r2SCAN+D3(BJ) calculations in the unnamed code gave the effective electron mass, effective hole mass and mean nearest-neighbour distance listed here for 7 crystals of space group P-6m2 that contain nitrogen. The mean atomic mass follows directly from the formula.

| crystal | electron mass (mₑ) | hole mass (mₑ) | mean nearest-neighbour distance (Å) | mean atomic mass (u) |
|---|---|---|---|---|
| Al2GaB3N6 | 0.9 | 0.5 | 1.6612 | 20.0 |
| Sc3InN4 | 0.3 | 0.3 | 2.1427 | 38.2 |
| GaBPN | 0.2 | 0.3 | 1.8389 | 31.4 |
| AlBPN | 0.2 | 0.2 | 1.8189 | 20.7 |
| AlBAsN | 0.2 | 0.2 | 1.8678 | 31.7 |
| GaBAsN | 0.1 | 0.2 | 1.8878 | 42.4 |
| B2PN | 0.1 | 0.1 | 1.6781 | 16.7 |

Crystals with a larger mean nearest-neighbour distance mostly have a higher mean atomic mass as well. The trend fails for Sc3InN4 against GaBAsN. With the larger mean nearest-neighbour distance (2.1427 Å against 1.8878 Å), Sc3InN4 has the lower mean atomic mass (38.2 u against 42.4 u). At the extremes of mean nearest-neighbour distance stand Sc3InN4 with 2.1427 Å and Al2GaB3N6 with 1.6612 Å.